The table collects the calculated Grüneisen parameter and linear thermal expansion coefficient at 300 K of 11 crystals that contain indium, obtained with PBEsol as implemented in VASP 6.6.1. Unlike the other quantities, the mean atomic mass was not calculated but derived from the formula.

```
crystal	Grüneisen parameter at 300 K	mean atomic mass (u)	linear thermal expansion at 300 K (×10⁻⁶/K)
VInO4 (Cmcm)	0.5	38.3	5
Al3InP4 (P-4m2)	0.5	40.0	3
In3SbAsP (Cm)	0.5	95.4	4
ScInN2 (P3m1)	0.6	46.9	3
In3As2N (I-4m2)	0.7	84.7	5
Ga3InAs4 (P-4m2)	0.7	78.0	6
In2CuAgTe4 (I-4)	0.7	113.9	7
InAlN2 (P3m1)	0.8	42.5	4
In2Ru (Fddd)	2.2	110.2	12
TiInAu2 (Heusler)	2.8	139.2	15
InAg2Au (P-3m1)	3.0	131.9	22
```

In most cases, the linear thermal expansion coefficient at 300 K is larger where the Grüneisen parameter is larger. One deviation is seen for ScInN2 compared with VInO4: the Grüneisen parameter is larger for ScInN2 (0.6) than for VInO4 (0.5), whereas the linear thermal expansion coefficient at 300 K of ScInN2 (3 ×10⁻⁶/K) is smaller than that of VInO4 (5 ×10⁻⁶/K). Likewise, the Grüneisen parameter of InAlN2 is larger than that of In3As2N (0.8 compared with 0.7), whereas its linear thermal expansion coefficient at 300 K is smaller (4 ×10⁻⁶/K against 5 ×10⁻⁶/K). The 3 crystals that contain nitrogen have a mean linear thermal expansion coefficient at 300 K of 4 ×10⁻⁶/K, compared with 9 ×10⁻⁶/K for the remaining crystals.